The table lists substitution energy and density of states near the Fermi level for 10 point defects in crystals that contain indium, calculated with LDA in GPAW.

| crystal | crystal structure | defect | substitution energy (eV) | DOS within 0.4 eV of the Fermi level (states/eV per atom) |
|---|---|---|---|---|
| Al3InC3 | P-6m2 | Pb-doped, cell of 28 atoms | 0.57 | 0.27 |
| AlInSbAs | P3m1 | Sn-doped, cell of 36 atoms | 0.55 | 0.11 |
| In2SbP | P3m1 | Ge-doped, +0.5% biaxial strain in the (0001) plane, cell of 36 atoms | 0.50 | 0.11 |
| Ga2InSbAs2 | P3m1 | Bi-doped, cell of 24 atoms | 0.44 | 0.05 |
| In | I4/mmm | Al-doped, cell of 27 atoms | 0.42 | 0.42 |
| Li5InTl | R3m | Cd-doped, cell of 28 atoms | 0.38 | 0.33 |
| Al2In2Sb3As | R3m | Cd-doped, cell of 32 atoms | 0.37 | 0.11 |
| GaInSbAs | R3m | Sn-doped, +1.5% biaxial strain in the (0001) plane, cell of 28 atoms | 0.37 | 0.16 |
| GaInSb2 | R3m | As-doped, cell of 28 atoms | -0.03 | 0.06 |
| InIrBi | half-Heusler | Si-doped, cell of 24 atoms | -0.16 | 0.48 |

Within these crystals, density of states near the Fermi level says little about substitution energy. Neutral defects only. Each energy assumes atoms are exchanged with the pure elements.